A comparison of surface energy, band gap and ionisation energy in films that contain germanium

This section looks at 8 films that contain germanium. For each of them, the surface energy, band gap and ionisation energy were calculated with PBEsol, using Quantum ESPRESSO.

| crystal | crystal structure | film | surface energy (J/m²) | band gap (eV) | ionisation energy (eV) |
|---|---|---|---|---|---|
| Al2Ga2GeO8(001) | C2/m | 22.9 Å | 1.533 | 1.505 | 6.76 |
| Si6Ge3C(010) | Cm | 3.8 Å | 1.039 | 0.697 | 5.12 |
| ZrGeTe4(110) | Cmc2_1 | 11.5 Å | 0.635 | 0.477 | 4.74 |
| GeSnO4(010) | P2_1/c | 9.3 Å | 1.124 | 1.714 | 8.09 |
| GeSe(11-20) | R3m | 11.7 Å | 0.359 | 0.589 | 4.84 |
| Sc2GeTe2Se2(010) | Imm2 | 8.5 Å | 0.357 | 0.529 | 4.77 |
| GeO2(100) | P4_12_12 | 10.0 Å | 0.476 | 3.228 | 8.28 |
| GeSnTeSe(11-20) | R3m | 8.4 Å | 0.322 | 0.564 | 4.67 |

When the crystals are compared, those with a larger band gap usually also show a higher ionisation energy, though there may be exceptions. GeSnTeSe(11-20) departs from this tendency: its band gap is larger than that of ZrGeTe4(110) (0.564 eV against 0.477 eV), yet its ionisation energy is lower (4.67 eV against 4.74 eV). The largest band gap is found for GeO2(100) and the smallest for ZrGeTe4(110), with values of 3.228 eV and 0.477 eV.